Below you will find 9 crystals that contain oxygen, together with their maximum zone-centre phonon frequency without LO shift, elastic constant C13, minimum optical phonon frequency and formation energy. These numbers were calculated using SevenNet 0.13.0 and SevenNet-0.

```
crystal    structure  max. phonon at Γ, no LO shift (cm⁻¹)  C13 (GPa)  min. optical phonon at Γ (cm⁻¹)  formation energy (eV/atom)
TiNbO4        I4_1/a                                 590.4        113                               75                     -2.6913
Sc2AlInO6      P-6m2                                 776.2        113                             -118                     -2.8522
Sc2AlBiO6      P-6m2                                 835.9        109                             -241                     -2.5784
AlInO3           R-3                                 642.0        105                              130                     -2.2668
Sr2IrSnO6     P4/mmm                                 710.5         85                              -77                     -1.8682
Cd2GeSnO6         R3                                 595.9         84                               96                     -1.4617
Tl2O3           R-3c                                 492.4         77                               67                     -0.6833
Ce2InO2       I4/mmm                                 355.8         49                               83                     -2.4501
Sb2SeO2       I4/mmm                                 349.1         45                              -61                     -0.8883
```

Splitting the table in two is useful here: the 3 crystals that contain aluminium average 109 GPa in elastic constant C13, and the others average 76 GPa. There is a tendency here: the higher the elastic constant C13, the lower the formation energy. It does not hold for every pair. Not every pair follows this. The formation energy of Sr2IrSnO6 (-1.8682 eV/atom) is higher than that of Ce2InO2 (-2.4501 eV/atom), even though Sr2IrSnO6 has a higher elastic constant C13, 85 GPa against 49 GPa. When a phonon frequency in this table is negative, it should be read as imaginary. A beginner can take this as a simple rule: an imaginary frequency means the structure is not stable in the form shown.